Below are the band gap and mean nearest-neighbour distance of 10 single layers, as calculated using PBE in GPAW 26.7.0.

```
crystal	band gap (eV)	mean nearest-neighbour distance (Å)
GeSnBi4Se8	0.000	2.85
ReSnS4	0.000	2.44
Mo4Te7S	0.000	2.68
Sn2Pb2SO3	1.919	2.22
WMoTeSeS2	1.377	2.49
W3MoP4Br4	0.317	2.51
Ta2PdTeSe3S2	0.000	2.51
Ga4SeS3	2.169	2.39
Cd2BiI	0.000	2.93
ZrTi2SnSe8	0.000	2.61
```

Broadly, band gap and mean nearest-neighbour distance move in opposite directions: where the band gap is larger, the mean nearest-neighbour distance is usually smaller. Compare W3MoP4Br4 with ReSnS4: band gap 0.317 eV against 0.000 eV, mean nearest-neighbour distance 2.51 Å against 2.44 Å. Here the larger band gap comes with a larger mean nearest-neighbour distance, contrary to the tendency. At the top of the range for mean nearest-neighbour distance is Cd2BiI, with 2.93 Å. At the bottom is Sn2Pb2SO3, with 2.22 Å.